All entries in the table below, the band gap and elastic constant C12 of 9 crystals that contain sulfur, are results of calculations with rev-vdW-DF2 performed in CP2K.

\begin{tabular}{lrrr}
\hline
crystal & structure & band gap (eV) & C12 (GPa) \\
\hline
LiCSN & R3m & 4.21 & 12.12 \\
La4Se3S & Pm-3m & 0.00 & 18.16 \\
ZnPb3Se3S & R3m & 0.76 & 21.81 \\
ZrHfSe2S2 & P3m1 & 0.51 & 26.92 \\
ZnCd3Se3S & R3m & 0.56 & 41.93 \\
Ti2Se3S & P3m1 & 0.00 & 43.56 \\
TiSeS & P-3m1 & 0.00 & 45.71 \\
NbMoSe3S & P3m1 & 0.00 & 47.53 \\
TaNbS4 & P-6m2 & 0.00 & 70.77 \\
\hline
\end{tabular}

The elastic constant C12 is highest for TaNbS4 (70.77 GPa) and lowest for LiCSN (12.12 GPa). As a rule, crystals with a higher elastic constant C12 tend to have a smaller band gap, though the tendency is not strict. Compare ZnCd3Se3S with La4Se3S. Although ZnCd3Se3S has the higher elastic constant C12 (41.93 GPa versus 18.16 GPa), its band gap of 0.56 eV is larger than that of La4Se3S, which is 0.00 eV.